For 13 gallium-doped crystals I computed distance to the site's neighbours and change in volume per atom at the MACE-MPA-0+D3(BJ) level in MACE 0.3.16. The table gives the values.

| crystal | crystal structure | defect | mean distance to neighbours (Å) | change in volume (%) |
|---|---|---|---|---|
| SiGeO4 | I-4 | Ga-doped, cell of 30 atoms | 1.844 | 2.6 |
| Si3Sn2C5 | R3m | Ga-doped, cell of 30 atoms | 2.076 | 1.0 |
| Al2O3 | R-3c | Ga-doped, cell of 40 atoms | 1.986 | 0.9 |
| AlInO3 | P6_3/mmc | Ga-doped, cell of 40 atoms | 1.949 | 0.8 |
| AlIn3N4 | Pm | Ga-doped, cell of 32 atoms | 2.004 | 0.6 |
| ZnGeO3 | Pnma | Ga-doped, cell of 40 atoms | 1.989 | 0.6 |
| MoSe2 | P6_3/mmc | Ga-doped, cell of 24 atoms | 2.560 | 0.2 |
| BeCdGe2P4 | I-4 | Ga-doped, cell of 40 atoms | 2.368 | 0.2 |
| MgZn7O8 | Amm2 | Ga-doped, cell of 32 atoms | 1.890 | 0.1 |
| In6Te3Se2S | P3m1 | Ga-doped, cell of 48 atoms | 2.567 | -0.8 |
| BaZrO3 | cubic perovskite | Ga-doped, cell of 40 atoms | 2.078 | -1.5 |
| SnS2 | CdI2 type | Ga-doped, cell of 27 atoms | 2.500 | -1.6 |
| MgCdTe2 | R3m | Ga-doped, cell of 28 atoms | 2.678 | -2.0 |

The change in volume per atom and the distance to the site's neighbours tend to move in opposite directions: a larger change in volume per atom usually comes with a smaller distance to the site's neighbours. This does not hold for Ga-doped Si3Sn2C5 and Ga-doped MgZn7O8. Although Ga-doped Si3Sn2C5 has the larger change in volume per atom (1.0 % against 0.1 %), its distance to the site's neighbours of 2.076 Å is larger than that of Ga-doped MgZn7O8, 1.890 Å.